### Crystals of space group F-43m: minimum direct gaps

Calculations with PBE in CP2K gave the minimum direct gaps of 8 crystals of space group F-43m, which are collected in the table. Unlike the other columns, the mean atomic mass was not calculated but derived from the formula.

| crystal | mean atomic mass (u) | minimum direct gap (eV) |
|---|---|---|
| SrMgFeH6 | 19.3 | 1.562 |
| MgAl4CdO8 | 26.6 | 3.478 |
| CsLiCrO4 | 36.5 | 2.833 |
| MgZnIn4O8 | 48.4 | 1.455 |
| BaNaTiBiO6 | 51.3 | 0.305 |
| BaNaZrBiO6 | 55.7 | 0.931 |
| BaNaHfBiO6 | 64.4 | 0.959 |
| MoSBr | 69.3 | 0.783 |

As a tendency, the crystals whose mean atomic mass is higher show a smaller minimum direct gap. An exception is found in BaNaHfBiO6 and BaNaTiBiO6: the mean atomic mass of BaNaHfBiO6 is higher (64.4 u against 51.3 u), but its minimum direct gap of 0.959 eV is larger than the 0.305 eV of BaNaTiBiO6. Along BaNaTiBiO6 0.305 eV, BaNaZrBiO6 0.931 eV, BaNaHfBiO6 0.959 eV, where a single element moves down its group, the minimum direct gap increases from each member to the next.